For 14 crystals that contain molybdenum, we calculated the mean nearest-neighbour distance and density with SevenNet-0, using SevenNet. The results are collected in the following table. Keep in mind that the mean atomic mass comes from the chemical formula, not from the calculations.

```
crystal   structure  mean nearest-neighbour distance (Å)  mean atomic mass (u)  density (g/cm³)
WMo            R-3m                                 2.77                   140            14.21
W2MoN3        P-6m2                                 2.18                    84            13.46
Co3IrMo4       Pmm2                                 2.61                    94            11.59
TaCo6Mo       P-6m2                                 2.49                    79            11.11
Hf2Mo3N5     I4/mmm                                 2.13                    71            10.89
CoRu4Mo3         C2                                 2.49                    94            10.78
AlPtMo6       P-4m2                                 2.57                   100            10.61
NbMo2     CdI2 type                                 2.74                    95             9.46
MoSb2          Pnnm                                 2.72                   113             8.11
WMoSi4           P2                                 2.55                    65             7.98
TiMo           Cmmm                                 2.68                    72             7.44
MoB2       P6_3/mmc                                 1.94                    39             7.04
IrMoO5         Amm2                                 1.91                    53             6.36
MoSnPbO6       P312                                 2.04                    58             6.31
```

On the whole, a larger mean nearest-neighbour distance tends to come with a higher mean atomic mass. This does not hold for TiMo and CoRu4Mo3. The mean nearest-neighbour distance of TiMo is larger (2.68 Å against 2.49 Å), but its mean atomic mass of 72 u is lower than the 94 u of CoRu4Mo3. The mean nearest-neighbour distance is almost equal for WMo (2.77 Å) and NbMo2 (2.74 Å). Their mean atomic mass differs clearly, with 140 u against 95 u. Looking at the mean nearest-neighbour distance column, the values range from 1.91 Å for IrMoO5 up to 2.77 Å for WMo.